## A table of mean nearest-neighbour distance, band gap and surface energy for films with (010) faces that contain nitrogen

We calculated the mean nearest-neighbour distance, band gap and surface energy of 7 films with (010) faces that contain nitrogen with r2SCAN+rVV10 in the unnamed code and list the results below.

```
crystal	crystal structure	film	mean nearest-neighbour distance (Å)	band gap (eV)	surface energy (J/m²)
YSc2In2N5(010)	Imm2	9.2 Å	2.26	1.375	1.275
ZrHfTiN3(010)	Imm2	6.7 Å	2.15	0.000	1.815
AlGa3PN3(010)	Cm	8.3 Å	1.94	1.608	1.084
ScAlN2(010)	Pna2_1	6.8 Å	1.88	2.886	2.072
KCSN(010)	Pbcm	6.6 Å	1.68	4.804	0.282
SiGeN2O(010)	Cm	6.0 Å	1.67	2.429	2.189
Si2N2O(010)	Cmc2_1	11.0 Å	1.65	3.665	2.417
```

Crystals with a larger band gap tend to have a smaller mean nearest-neighbour distance. The trend does not hold for YSc2In2N5(010) relative to ZrHfTiN3(010). The band gap is larger for YSc2In2N5(010) (1.375 eV) than for ZrHfTiN3(010) (0.000 eV), while the mean nearest-neighbour distance is larger for YSc2In2N5(010) (2.26 Å) than for ZrHfTiN3(010) (2.15 Å).